# On the change in volume per atom, substitution energy and distance to the site's neighbours of oxygen-doped crystals

The table below lists the change in volume per atom, substitution energy and distance to the site's neighbours of 16 oxygen-doped crystals, which I calculated with SevenNet-l3i5 in SevenNet.

| crystal | crystal structure | defect | change in volume (%) | substitution energy (eV) | mean distance to neighbours (Å) |
|---|---|---|---|---|---|
| CsCl | CsCl type | O-doped, cell of 32 atoms | −0.91 | 3.249 | 3.579 |
| Ta3Nb3B4C2 | P-3m1 | O-doped, cell of 36 atoms | 1.08 | −1.466 | 2.404 |
| Na3Ag2Cl5 | R-3m | O-doped, cell of 30 atoms | −2.48 | 2.466 | 2.385 |
| Zr4HfC2N3 | Cm | O-doped, cell of 30 atoms | −0.46 | −3.084 | 2.382 |
| CaF2 | fluorite | O-doped, cell of 48 atoms | 0.83 | 4.000 | 2.377 |
| YSc4N5 | R-3m | O-doped, cell of 30 atoms | −0.05 | −3.203 | 2.368 |
| Hf4CN2 | I4/mmm | O-doped, cell of 35 atoms | −0.10 | −0.826 | 2.336 |
| Hf2HC | R-3m | O-doped, cell of 28 atoms | 0.35 | −2.107 | 2.326 |
| YScAlN3 | P3m1 | O-doped, cell of 24 atoms | 0.41 | −2.610 | 2.290 |
| Zr3Sn3N8 | R-3m | O-doped, cell of 28 atoms | 0.77 | −2.462 | 2.282 |
| Ga4Sb3As | P-43m | O-doped, cell of 32 atoms | −3.42 | −0.149 | 2.066 |
| MgF2 | rutile | O-doped, cell of 24 atoms | 0.80 | 4.086 | 2.063 |
| Cu3TeS3Cl | R3m | O-doped, +0.8% biaxial strain in the (0001) plane, cell of 32 atoms | −2.57 | 0.325 | 1.985 |
| HfGe5N8 | Pm | O-doped, cell of 28 atoms | 1.22 | −1.826 | 1.959 |
| BaCa3Zn2N4 | Amm2 | O-doped, cell of 30 atoms | −0.26 | −3.369 | 1.854 |
| Si3Ge3N8 | P-6 | O-doped, cell of 28 atoms | 0.02 | −1.179 | 1.828 |

Knowing the substitution energy of a crystal in this table tells us little about its change in volume per atom. If I average the change in volume per atom over the 3 crystals that contain chlorine, I get −1.99 %. For the rest the mean is 0.09 %. The change in volume per atom ranges from −3.42 % for O-doped Ga4Sb3As up to 1.22 % for O-doped HfGe5N8. I treat all defects as neutral, with energies referred to atoms exchanged with the pure elements.